# The surface energy and mean nearest-neighbour distance of films that contain oxygen

For 12 films that contain oxygen, the surface energy and mean nearest-neighbour distance were calculated with CHGNet 0.3.0, using the chgnet package. The results are collected in the table that follows.

| crystal | crystal structure | film | surface energy (J/m²) | mean nearest-neighbour distance (Å) |
|---|---|---|---|---|
| In2O3(0001) | R-3c | 4.9 Å | 0.765 | 2.0558 |
| Ti2O3(0001) | R-3c | 9.3 Å | 0.748 | 1.9399 |
| MgSnO3(11-20) | R-3 | 10.7 Å | 1.166 | 2.0348 |
| YAlO3(11-20) | R-3c | 5.3 Å | 0.890 | 1.9281 |
| HfO2(100) | I4_1/amd | 6.0 Å | 0.862 | 1.9842 |
| V2O5(010) | Pmmn | 5.8 Å | 0.471 | 1.7286 |
| Sr2ZnWO6(010) | P2_1/c | 11.2 Å | 0.947 | 2.0223 |
| Ta2O5(010) | Cmmm | 13.0 Å | 0.488 | 1.9431 |
| LuYO3(11-20) | P3m1 | 3.6 Å | 1.032 | 2.1019 |
| TiVO4(100) | I-4m2 | 5.6 Å | 0.411 | 1.8630 |
| TaVO5(010) | P2_1/m | 3.7 Å | 0.364 | 1.7817 |
| CaMoO4(001) | I4_1/a | 11.3 Å | 0.274 | 1.9078 |

The surface energy ranges from 0.274 J/m² for CaMoO4(001) to 1.166 J/m² for MgSnO3(11-20). Read row by row, the table suggests that the mean nearest-neighbour distance mostly follows the surface energy upward. The trend fails for V2O5(010) against CaMoO4(001): V2O5(010) leads in surface energy (0.471 J/m² against 0.274 J/m²), but its mean nearest-neighbour distance is smaller (1.7286 Å against 1.9078 Å). Also at odds with the trend are YAlO3(11-20) and In2O3(0001). The surface energy of YAlO3(11-20), 0.890 J/m², is higher than that of In2O3(0001), 0.765 J/m², whereas the mean nearest-neighbour distance of YAlO3(11-20), 1.9281 Å, is smaller than the 2.0558 Å found for In2O3(0001). Those 3 crystals that contain vanadium average 0.415 J/m² in surface energy, while the remaining ones average 0.797 J/m².